### Results for films with (10-10) faces: surface energy and mean nearest-neighbour distance

Using UPET at the PET-MAD-S 1.6 level, the surface energy and mean nearest-neighbour distance were computed for 10 films with (10-10) faces, and the table below reports them.

| crystal | crystal structure | film | surface energy (J/m²) | mean nearest-neighbour distance (Å) |
|---|---|---|---|---|
| Ti2AlC(10-10) | P6_3/mmc | 8.0 Å | 2.791 | 2.23 |
| InAs(10-10) | wurtzite | 3.8 Å | 0.434 | 2.60 |
| KSnAs(10-10) | P6_3mc | 10.7 Å | 0.657 | 2.87 |
| Ru(10-10) | hcp | 18.8 Å | 3.038 | 2.62 |
| Sc2In(10-10) | P6_3/mmc | 4.3 Å | 1.389 | 2.95 |
| NbW2(10-10) | CdI2 type | 11.7 Å | 3.392 | 2.65 |
| BaCu(10-10) | P6_3/mmc | 11.7 Å | 0.663 | 2.82 |
| NbSiC2(10-10) | P6_3mc | 5.5 Å | 1.762 | 1.87 |
| GeSn(10-10) | NiAs type | 13.3 Å | 0.431 | 2.83 |
| ZnS(10-10) | wurtzite | 13.1 Å | 0.504 | 2.29 |

The largest mean nearest-neighbour distance in this set belongs to Sc2In(10-10) (2.95 Å), and the smallest mean nearest-neighbour distance belongs to NbSiC2(10-10) (1.87 Å). The surface energy gives little indication of the mean nearest-neighbour distance here, since the two do not follow each other in any clear way.